## Results for crystals that contain fluorine: band gap and maximum atomic spin moment

Using VASP with r2SCAN, we computed band gap and maximum atomic spin moment for 8 crystals that contain fluorine. The values follow. Prior to these runs, each structure was relaxed with PBEsol. The column of mean atomic mass needs no calculation, since the formula fixes it.

| crystal | structure | band gap (eV) | mean atomic mass (u) | max. spin moment of an atom (μB) |
|---|---|---|---|---|
| K3FeF6 | Fm-3m | 2.70 | 29 | 4.3 |
| CsRbMnF6 | F-43m | 3.57 | 43 | 2.8 |
| Rb2KFeF6 | Fm-3m | 2.72 | 38 | 4.3 |
| Li2MnF6 | P-31c | 3.39 | 20 | 2.8 |
| NiF2 | rutile | 2.99 | 32 | 1.7 |
| K3MoF6 | Fm-3m | 2.24 | 33 | 2.6 |
| K2CoAgF6 | Fm-3m | 0.00 | 36 | 2.9 |
| TiInF4 | P-43m | 0.00 | 40 | 0.9 |

The 4 crystals that contain potassium have a mean maximum atomic spin moment of 3.5 μB, the others one of 2.0 μB. The mean atomic mass and the maximum atomic spin moment show no clear relation in this table.